Using PBE in SIESTA 5.4.2, I worked out the maximum atomic spin moment and gap between filled and empty levels for 9 point defects in crystals that contain tungsten, and these calculated values make up the table below.

```
crystal    crystal structure                                     defect  max. spin moment of an atom (μB)  gap between filled and empty levels (eV)
Li2HfWO6                  R3                 Pd-doped, cell of 40 atoms                               0.7                                      0.00
WSe2                       –  W-on-Se antisite, sheet, cell of 36 atoms                               1.3                                      0.00
Ca2WMoO8                 I-4                  Y-doped, cell of 24 atoms                               0.3                                      0.00
WMoO6                   P4cc                W vacancy, cell of 31 atoms                               1.6                                      0.00
WO3                   P4/ncc                                    8.33% N                               0.5                                      0.00
BaSrMgWO6              F-43m         Sr-on-W antisite, cell of 40 atoms                               0.5                                      0.04
MgZnW2O8                  P2                 Cl-doped, cell of 24 atoms                               0.6                                      0.52
BaCaW2O8                 I-4                 Cl-doped, cell of 24 atoms                               0.7                                      0.73
ZnCdW2O8                  P2                                    12.5% N                               0.7                                      0.80
```

Of the crystals in the table, the W vacancy in WMoO6 has the largest maximum atomic spin moment (1.6 μB) and Y-doped Ca2WMoO8 has the smallest maximum atomic spin moment (0.3 μB). For these crystals, the gap between filled and empty levels and the maximum atomic spin moment seem to vary independently of each other.